**The density and volume per atom of crystals that contain oxygen**

The calculations cover 16 crystals that contain oxygen. They were run with vdW-DF-cx in SIESTA. The table collects the resulting density and volume per atom.

```
crystal           structure  density (g/cm³)  volume per atom (Å³)
PbGeO3     cubic perovskite             9.27                11.740
HfCd2SnO6              C2/m             8.12                12.641
Ba2SnPbO6            P4/mmm             7.54                15.333
SnO2                 rutile             6.57                12.692
WMoO6                  Amm2             6.25                12.471
BaZrO3     cubic perovskite             6.21                14.801
GaAgO2                 Cmmm             5.91                14.713
AlInO3                  R32             5.82                10.833
AlAgO2               P4/mmm             5.69                12.168
MnCuO2                  P-1             5.61                11.142
TiO2               fluorite             4.80                 9.217
Rb3TaO8               I-42m             4.66                16.803
Li5In3O4               C2/m             4.04                15.197
LiAlO2                 R-3m             3.30                 8.285
Ca2O                   R-3m             2.55                20.901
Li2O                  Pn-3m             1.30                12.678
```

For these crystals, the volume per atom and the density appear unrelated. One rule links the quantities. Density equals mean atomic mass over volume per atom. In u and Å³, a factor of 1.6605 converts the result to g/cm³. The density is highest for PbGeO3 (9.27 g/cm³). It is lowest for Li2O (1.30 g/cm³).